For 9 crystals that contain oxygen, the density and mean nearest-neighbour distance were calculated with PET-MAD-S 1.6, using UPET, and the results are collected in the following table. The column of mean atomic mass is obtained from the formula of each crystal rather than from the calculations.

```json
[
  {"crystal": "KAlO2", "structure": "P4_12_12", "mean atomic mass (u)": 25, "density (g/cm³)": 2.790, "mean nearest-neighbour distance (Å)": 1.9943},
  {"crystal": "TiO2", "structure": "P4_2/nmc", "mean atomic mass (u)": 27, "density (g/cm³)": 4.465, "mean nearest-neighbour distance (Å)": 1.8815},
  {"crystal": "SiGeO4", "structure": "Pnc2", "mean atomic mass (u)": 27, "density (g/cm³)": 5.437, "mean nearest-neighbour distance (Å)": 1.7795},
  {"crystal": "CdAs2O6", "structure": "P-31m", "mean atomic mass (u)": 40, "density (g/cm³)": 5.969, "mean nearest-neighbour distance (Å)": 1.8884},
  {"crystal": "TaVO5", "structure": "Pmm2", "mean atomic mass (u)": 45, "density (g/cm³)": 5.723, "mean nearest-neighbour distance (Å)": 1.7922},
  {"crystal": "ScTaO4", "structure": "P-4m2", "mean atomic mass (u)": 48, "density (g/cm³)": 7.628, "mean nearest-neighbour distance (Å)": 2.0077},
  {"crystal": "HfTiO4", "structure": "I4_1md", "mean atomic mass (u)": 48, "density (g/cm³)": 7.004, "mean nearest-neighbour distance (Å)": 1.9686},
  {"crystal": "CoCuSeO", "structure": "R3m", "mean atomic mass (u)": 54, "density (g/cm³)": 6.478, "mean nearest-neighbour distance (Å)": 1.9889},
  {"crystal": "Si3Bi4O12", "structure": "I-43d", "mean atomic mass (u)": 59, "density (g/cm³)": 6.751, "mean nearest-neighbour distance (Å)": 1.7481}
]
```

- Within this set, the highest density belongs to ScTaO4 (7.628 g/cm³), while the lowest density is found for KAlO2 (2.790 g/cm³).
- The density and the mean atomic mass rise together in most cases, though not in every pair of crystals.
- ScTaO4 departs from this tendency. Its density is higher than that of Si3Bi4O12 (7.628 g/cm³ against 6.751 g/cm³), yet its mean atomic mass is lower (48 u against 59 u).
- Si3Bi4O12 has the heavier atoms yet the lower density. This is explained by its volume per atom, 14.40 Å³ as opposed to 10.52 Å³ for ScTaO4, since density is simply the mean atomic mass over the volume per atom.